The table below lists the densities of states near the Fermi level of 10 crystals that contain palladium, calculated with WC in GPAW. The crystal structures had been relaxed with PBEsol beforehand. The mean atomic mass was not a result of the calculations. It followed from the chemical formula.

```
crystal       structure  DOS within 0.2 eV of the Fermi level (states/eV per atom)  mean atomic mass (u)
BaPd2Bi2         P4/mmm                                                        0.5                153.63
Pd2Pt2Si3Ge          Pm                                                        0.2                 94.99
Pd6SiGe2          P-62m                                                        0.2                 90.21
NiPdGe           P4/nmm                                                        0.2                 79.25
Cu3Pd        Cu3Au type                                                        0.4                 74.26
VNiPd            P4/nmm                                                        1.0                 72.02
Co2Pd2IrSi5        P4mm                                                        0.6                 66.34
CoPdSeO             R3m                                                        0.7                 65.08
FeCo3Ni3Pd        P-4m2                                                        1.1                 64.39
Fe6CoNi2Pd         P4mm                                                        1.0                 61.78
```

In most cases, the crystals with the higher mean atomic mass showed the lower density of states near the Fermi level. BaPd2Bi2 and NiPdGe went against this trend. BaPd2Bi2 had the higher mean atomic mass of the two (153.63 u against 79.25 u), yet its density of states near the Fermi level was higher: 0.5 states/eV per atom against 0.2 states/eV per atom. Similar mean atomic mass did not mean similar density of states near the Fermi level here: CoPdSeO and FeCo3Ni3Pd had 65.08 u and 64.39 u, but 0.7 states/eV per atom and 1.1 states/eV per atom.